Table of net spin moments per atom for crystals of two elements

For 15 crystals of two elements, the net spin moments per atom were calculated with PBE, using PySCF 2.15.1, and the results are collected in the following table. The geometries entering these calculations come from an earlier relaxation with PBEsol. Of the quantities listed, only the mean atomic mass is obtained from the formula rather than from the calculations.

```
crystal   structure  net moment per atom (μB)  mean atomic mass (u)
EuTe      rock salt                      3.50                139.78
EuSe      rock salt                      3.50                115.47
DyMg      CsCl type                      2.79                 93.40
NdCd      CsCl type                      1.99                128.32
FeNi      CsCl type                      1.77                 57.27
CoPt        WC type                      1.12                127.01
MnPt3    Cu3Au type                      1.06                160.04
FeGe       P6_3/mmc                      0.99                 64.24
CoCu        WC type                      0.83                 61.24
CoBr3     ReO3 type                      0.60                 74.66
CoCl3     ReO3 type                      0.60                 41.32
PrO2       fluorite                      0.33                 57.64
CoH3      ReO3 type                      0.27                 15.49
CeB6          Pm-3m                      0.21                 29.28
FeN       rock salt                      0.00                 34.93
```

- FeNi and PrO2 have nearly the same mean atomic mass (57.27 u and 57.64 u) but clearly different net spin moments per atom: 1.77 μB and 0.33 μB.
- A tendency can be seen in the table: a higher mean atomic mass mostly comes with a larger net spin moment per atom.
- MnPt3 and EuSe form an exception: with mean atomic mass values of 160.04 u and 115.47 u, the net spin moment per atom of MnPt3 (1.06 μB) is smaller than that of EuSe (3.50 μB).